**Crystals of space group C2/m compared by density and density of states near the Fermi level**

The table below gives the density and density of states near the Fermi level of 16 crystals of space group C2/m, calculated with PBEsol in CP2K. The mean atomic mass in the table is not a calculated result. It follows directly from the chemical formula.

| crystal | mean atomic mass (u) | density (g/cm³) | DOS within 0.2 eV of the Fermi level (states/eV per atom) |
|---|---|---|---|
| Ti3Mo5 | 78 | 8.357 | 1.0 |
| W2As3 | 118 | 11.347 | 0.4 |
| Ti4ZnPt | 75 | 8.002 | 0.9 |
| In2Ni3Bi2 | 118 | 10.156 | 0.5 |
| Hf4CuAu | 162 | 14.138 | 0.5 |
| WAs2 | 111 | 10.857 | 0.4 |
| Ru3Mo5 | 98 | 10.944 | 1.0 |
| MgAlMo4 | 73 | 7.490 | 0.8 |
| RhRu5 | 101 | 12.504 | 1.0 |
| Ta6CN2 | 125 | 15.630 | 0.4 |
| BaZrAl8 | 44 | 3.554 | 0.4 |
| In2Pd3Bi2 | 138 | 10.428 | 0.4 |
| WMoSi4 | 65 | 8.083 | 0.1 |
| HfW2Si6 | 79 | 9.218 | 0.2 |
| Al5Ag | 40 | 4.068 | 0.3 |
| W3Mo5 | 129 | 13.755 | 0.5 |

The density runs from 3.554 g/cm³ for BaZrAl8 up to 15.630 g/cm³ for Ta6CN2. In most cases, going to a crystal with a higher mean atomic mass also brings a higher density.

The tendency does not hold everywhere. Take In2Pd3Bi2 and RhRu5: In2Pd3Bi2 has the higher mean atomic mass, 138 u against 101 u, but its density of 10.428 g/cm³ is lower than the 12.504 g/cm³ of RhRu5. The comparison of In2Pd3Bi2 and RhRu5 shows that mass alone does not set the density. In2Pd3Bi2 has the heavier atoms, yet its volume per atom of 22.0 Å³ exceeds the 13.5 Å³ of RhRu5 by enough to make In2Pd3Bi2 the less dense crystal. The same thing happens for In2Ni3Bi2 and Ru3Mo5. Although In2Ni3Bi2 has the higher mean atomic mass of the two (118 u compared with 98 u), its density (10.156 g/cm³) is lower than that of Ru3Mo5 (10.944 g/cm³). For In2Ni3Bi2 the atoms are heavier than for Ru3Mo5, but they also take up more room, 19.2 Å³ per atom against 14.8 Å³. Because density is mean atomic mass over volume per atom, the larger volume explains why In2Ni3Bi2 is the less dense of the two. If we split the table, the 3 crystals that contain aluminium average 5.037 g/cm³ in density, and the rest average 11.032 g/cm³.